Point defects in crystals that contain caesium: outward shift of the neighbours, defect formation energy and maximum shift of a host atom

Listed are 7 point defects in crystals that contain caesium with their outward shift of the neighbours, defect formation energy and maximum shift of a host atom, all computed at the MACE-MPA-0 level in MACE.

```
crystal     crystal structure                                                                 defect  mean outward shift of neighbours (Å)  defect formation energy (eV)  max. shift of a host atom (Å)
Cs2LiYCl6               Fm-3m                                           Cs vacancy, cell of 29 atoms                                  0.05                         4.241                            0.2
CsPt2Se3                 R-3m                             Pt vacancy (6-fold site), cell of 23 atoms                                  0.24                         2.750                            0.8
CsKH2F4                  I422  Cs vacancy, −1.5% biaxial strain in the (001) plane, cell of 31 atoms                                  0.02                         4.331                            1.1
CsRbOs4O12              F-43m                                           Os vacancy, cell of 35 atoms                                  0.17                         2.949                            0.4
CsPbBr3                I4/mcm                                    Br-on-Pb antisite, cell of 30 atoms                                  0.04                         3.342                            0.9
CsRb3H4                 Pm-3m                    H vacancy (next to 2 Cs and 4 Rb), cell of 31 atoms                                  0.14                         0.640                            0.2
CsRbGa2S4                  C2                                           Rb vacancy, cell of 31 atoms                                  0.13                         2.366                            0.4
```

Of these crystals, the Cs vacancy in CsKH2F4 has the highest defect formation energy, at 4.331 eV, and the H vacancy in CsRb3H4 the lowest defect formation energy, at 0.640 eV. Defect formation energy and outward shift of the neighbours tend to run opposite ways: a higher defect formation energy mostly means a smaller outward shift of the neighbours. The tendency fails for the Pt vacancy in CsPt2Se3 compared with the H vacancy in CsRb3H4: defect formation energy 2.750 eV against 0.640 eV, yet outward shift of the neighbours 0.24 Å against 0.14 Å, so its outward shift of the neighbours is larger despite its higher defect formation energy. All defects are neutral. Their energies are for atoms exchanged with the pure elements.